This page collects calculated minimum optical phonon frequency and shear modulus for 10 crystals of space group Cmmm. The calculations used MACE-MPA-0 in MACE.

| crystal | min. optical phonon at Γ (cm⁻¹) | shear modulus (GPa) |
|---|---|---|
| ScAlGa2N4 | 93 | 107.6 |
| TaCrS2O2 | 62 | 65.7 |
| TiNb3O8 | 67 | 82.0 |
| TaNb2P3 | -70 | 91.0 |
| TaCrO4 | 74 | 100.3 |
| MgPdF4 | 64 | 31.5 |
| TiSi2SnO8 | 156 | 139.8 |
| TiCo2Mo | 64 | 61.7 |
| Co5Ir | 123 | 117.9 |
| La2AlGa3Ni2 | 64 | 40.8 |

Of all entries, TiSi2SnO8 has the highest minimum optical phonon frequency, 156 cm⁻¹. TaNb2P3 has the lowest one, -70 cm⁻¹. Crystals with a higher shear modulus mostly have a higher minimum optical phonon frequency as well. TaNb2P3 breaks the pattern when set beside MgPdF4. Its shear modulus is higher (91.0 GPa against 31.5 GPa). Its minimum optical phonon frequency, however, is lower (-70 cm⁻¹ against 64 cm⁻¹). Likewise, TaCrS2O2 and La2AlGa3Ni2 do not follow the tendency. The shear modulus is higher for TaCrS2O2 (65.7 GPa) than for La2AlGa3Ni2 (40.8 GPa). The minimum optical phonon frequency of TaCrS2O2 is nonetheless lower (62 cm⁻¹ vs. 64 cm⁻¹).

A negative frequency in the table below is an imaginary one. Its presence tells us the structure cannot stay in this form.